# Calculated ionisation energy and mean nearest-neighbour distance of single layers that contain selenium

Included here are 11 single layers that contain selenium, each with its ionisation energy and mean nearest-neighbour distance. The calculations were carried out in VASP 6.6.1 at the PBE level.

```
crystal       ionisation energy (eV)  mean nearest-neighbour distance (Å)
Ge4Te3Se                       4.325                                 2.66
Sn3Te4Se2                      5.368                                 2.85
SiSe2                          5.652                                 2.48
Hf4PtSe2S8                     5.894                                 2.52
Ga3TeSe2                       5.580                                 2.52
ZrHf2TeSe2S3                   5.168                                 2.61
Mo3Te4Se2                      4.961                                 2.63
Mo2SeS3                        5.729                                 2.43
Hf2TeSeS2                      4.893                                 2.63
PdPtSe2S2                      5.436                                 2.30
Hf3Te2SeS3                     4.995                                 2.64
```

The values of mean nearest-neighbour distance span from 2.30 Å (PdPtSe2S2) up to 2.85 Å (Sn3Te4Se2). In most cases, the entries with a larger mean nearest-neighbour distance are those with a lower ionisation energy.

Sn3Te4Se2 and Hf2TeSeS2 go against this tendency. The mean nearest-neighbour distance of Sn3Te4Se2 is larger (2.85 Å compared with 2.63 Å), but its ionisation energy, at 5.368 eV, is higher than the 4.893 eV of Hf2TeSeS2. Hf4PtSe2S8 and PdPtSe2S2 also run against the trend. At 2.52 Å, the mean nearest-neighbour distance of Hf4PtSe2S8 is larger than that of PdPtSe2S2, which is 2.30 Å. Even so, Hf4PtSe2S8 has the higher ionisation energy: 5.894 eV, compared with 5.436 eV for PdPtSe2S2.